Calculations with LDA in SIESTA gave the density and density of states near the Fermi level of 10 crystals that contain nitrogen, which the table reports. Unlike the other columns, the mean atomic mass comes directly from the formula.

\begin{tabular}{lrrrr}
\hline
crystal & structure & density (g/cm³) & DOS within 0.2 eV of the Fermi level (states/eV per atom) & mean atomic mass (u) \\
\hline
TlGe2AsN4 & I-4 & 7.31 & 0.700 & 60.1 \\
Mo2N & R-3m & 9.81 & 0.557 & 68.6 \\
Zr3CN2 & Immm & 7.24 & 0.280 & 52.3 \\
Ta2N & R-3m & 16.17 & 0.583 & 125.3 \\
Nb2Cr2CN & P4mm & 7.99 & 0.423 & 52.6 \\
ZrNbN & P3m1 & 7.64 & 0.371 & 66.0 \\
Li2N3 & C2/m & 2.18 & 0.082 & 11.2 \\
Ta5NbN3 & Cm & 14.89 & 0.352 & 115.5 \\
VN & rock salt & 6.46 & 0.784 & 32.5 \\
ZrHf3CN3 & R3m & 12.26 & 0.275 & 85.1 \\
\hline
\end{tabular}

Crystals with a higher density tend to have a higher mean atomic mass. The tendency does not hold for Nb2Cr2CN compared with TlGe2AsN4. Although the density of Nb2Cr2CN is higher, at 7.99 g/cm³ against 7.31 g/cm³, its mean atomic mass of 52.6 u is lower than the 60.1 u of TlGe2AsN4. TlGe2AsN4 has the heavier atoms, yet it is less dense than Nb2Cr2CN. Its atoms take up more room, 13.65 Å³ per atom against 10.94 Å³. Since density is mean atomic mass divided by volume per atom, this accounts for the difference. LDA tends to underestimate volumes slightly. The resulting densities are therefore slightly overestimated.